## Crystals of space group I4/mmm, mean nearest-neighbour distance, density of states near the Fermi level and density

For 10 crystals of space group I4/mmm I calculated the mean nearest-neighbour distance, density of states near the Fermi level and density with PBEsol, running the calculations in GPAW 26.7.0. The table lists the results. Note on the mean atomic mass: it is derived from the formula, not from the calculations.

| crystal | mean nearest-neighbour distance (Å) | mean atomic mass (u) | DOS within 0.2 eV of the Fermi level (states/eV per atom) | density (g/cm³) |
|---|---|---|---|---|
| Al2SeO2 | 2.13 | 33.0 | 0.139 | 4.44 |
| Co2RuSi6 | 2.32 | 43.0 | 0.399 | 5.37 |
| BaAl4 | 2.84 | 49.1 | 0.268 | 3.53 |
| ZrV2 | 2.64 | 64.4 | 1.297 | 6.65 |
| CoNi2Ge6 | 2.43 | 68.0 | 0.333 | 7.57 |
| YNi2Ge2 | 2.48 | 70.3 | 0.652 | 7.47 |
| Si2Pb | 2.69 | 87.8 | 0.464 | 7.13 |
| In2Ag | 2.99 | 112.5 | 0.368 | 8.67 |
| In2Cd | 3.15 | 114.0 | 0.413 | 7.81 |
| Au | 2.85 | 197.0 | 0.287 | 18.75 |

The mean nearest-neighbour distance is largest for In2Cd, at 3.15 Å, and smallest for Al2SeO2, at 2.13 Å. Crystals with a larger mean nearest-neighbour distance mostly have a higher mean atomic mass as well. This does not hold for BaAl4 and YNi2Ge2: BaAl4 has the larger mean nearest-neighbour distance of the two, 2.84 Å against 2.48 Å, and still the lower mean atomic mass, 49.1 u against 70.3 u. For BaAl4 I get a mean nearest-neighbour distance of 2.84 Å and for Au one of 2.85 Å, nearly the same. The mean atomic mass, however, is 49.1 u for BaAl4 and 197.0 u for Au.